**Table of maximum atomic spin moment and maximum gap near the Fermi level for point defects in crystals that contain silicon**

Listed below are the maximum atomic spin moment and maximum gap near the Fermi level of 13 point defects in crystals that contain silicon. All values were calculated with PBE+D3(BJ) in VASP 6.6.1. Before the calculations, each structure was relaxed with PBEsol.

| crystal | crystal structure | defect | max. spin moment of an atom (μB) | max. gap near the Fermi level (eV) |
|---|---|---|---|---|
| Si3N4 | I-43d | Al-doped, cell of 56 atoms | 0.05 | 4.0 |
| Cs2SiAsP | Ima2 | P-on-Si antisite, cell of 30 atoms | 0.09 | 0.6 |
| Si2GeN4 | I-42d | B-doped, cell of 28 atoms | 0.09 | 3.2 |
| SiGeN2O | Cm | 25% Al | 0.18 | 3.1 |
| Si5GeN8 | Pm | N vacancy (site 2 of 8), cell of 27 atoms | 0.21 | 1.6 |
| Si3Ge3N8 | P-6 | C-doped, cell of 28 atoms | 0.36 | 1.4 |
| SiBi12O20 | I23 | N-doped, cell of 33 atoms | 0.39 | 2.1 |
| Si3GeO8 | P-4 | As-doped, cell of 24 atoms | 0.39 | 1.7 |
| Si3CO8 | C2 | H interstitial, cell of 25 atoms | 0.40 | 2.9 |
| Mg2SiGeO6 | R3 | Ge vacancy, cell of 39 atoms | 0.47 | 3.8 |
| SiGeO4 | Cmmm | N-doped, cell of 24 atoms | 0.53 | 2.2 |
| SiO2 | P3_221 | 16.7% N | 0.55 | 4.1 |
| SiGe5N8 | Pm | Ge vacancy (site 3 of 5), cell of 27 atoms | 0.67 | 1.7 |

The Ge vacancy in SiGe5N8 has the largest maximum atomic spin moment in the table (0.67 μB), and Al-doped Si3N4 has the smallest maximum atomic spin moment (0.05 μB). The maximum gap near the Fermi level and the maximum atomic spin moment show no clear relation in this table. For the 7 crystals that contain oxygen, the mean maximum atomic spin moment is 0.42 μB, compared with 0.24 μB for the rest.